This table covers change in volume per atom and gap between filled and empty levels for 8 nitrogen-doped crystals that contain germanium. The numbers come from calculations. They were run in the unnamed plane-wave code with PBEsol.

| crystal | crystal structure | defect | change in volume (%) | gap between filled and empty levels (eV) |
|---|---|---|---|---|
| Zr3GeO8 | Cmmm | N-doped, cell of 24 atoms | 1.0 | 0.62 |
| BaGeB2O6 | R-3 | N-doped, cell of 40 atoms | 0.5 | 1.19 |
| Ge2SnC3 | Cc | N-doped, cell of 36 atoms | -0.2 | 0.00 |
| GeC | P3m1 | N-doped, cell of 40 atoms | 0.0 | 0.00 |
| Cu2GeSe2S | Cmc2_1 | N-doped, cell of 36 atoms | -3.0 | 0.00 |
| Ge | P6_3/mmc | N-doped, cell of 48 atoms | -2.6 | 0.00 |
| SiGeO4 | P2_1 | N-doped, cell of 24 atoms | 0.6 | 0.91 |
| GeO2 | P4_2/mnm | N-doped, cell of 24 atoms | 0.9 | 0.57 |

Group the crystals by whether they contain oxygen. The 4 that do average 0.82 eV in gap between filled and empty levels. The others average 0.00 eV. There is a trend here. Where the change in volume per atom is larger, the gap between filled and empty levels is mostly larger as well. Not every pair fits. N-doped Zr3GeO8 has the larger change in volume per atom, 1.0 % compared with 0.5 % for N-doped BaGeB2O6. Its gap between filled and empty levels, 0.62 eV, is smaller than the 1.19 eV of N-doped BaGeB2O6.